For 12 crystals that contain boron, the table gives the volume per atom and density. These values come from calculations with MACE-MPA-0+D3(BJ), carried out in MACE 0.3.16. The mean atomic mass comes straight from the formula and is not an outcome of the calculations. Whether all of these crystals can be made is not something such calculations reveal. Some of them exist only on paper.

```
crystal             mean atomic mass (u)  volume per atom (Å³)  density (g/cm³)
B2O3 (P3_121)                      13.92                   9.4              2.5
BaAl2B2O7 (R32)                    27.08                  15.1              3.0
InB3PN3 (Pmm2)                     27.53                  12.5              3.7
B2AsN (P-4m2)                      27.64                   9.5              4.8
Ba2MgB2O6 (R-3m)                   37.87                  12.7              5.0
Al2BAs2P (I-4m2)                   40.93                  18.9              3.6
Ba2ZnB2O6 (R-3m)                   41.60                  12.9              5.4
GaBAsN (P-6m2)                     42.37                  15.1              4.7
Al3BAs4 (Pm)                       48.93                  20.5              4.0
Al2GaBAs4 (Pm)                     54.27                  20.6              4.4
Ba2Zr6BCl17 (I4/m)                 55.21                  25.3              3.6
In7BAs2P6 (Pm)                     71.89                  24.5              4.9
```

The volume per atom spans from 9.4 Å³ for B2O3 up to 25.3 Å³ for Ba2Zr6BCl17. As a rule, though not a strict one, the crystals with a higher mean atomic mass are also those with a larger volume per atom. Ba2MgB2O6 does not fit this tendency: its mean atomic mass is higher than that of BaAl2B2O7 (37.87 u against 27.08 u), yet its volume per atom is smaller (12.7 Å³ against 15.1 Å³). If we separate out the 4 crystals that contain oxygen, their mean volume per atom is 12.5 Å³, against 18.4 Å³ for the rest.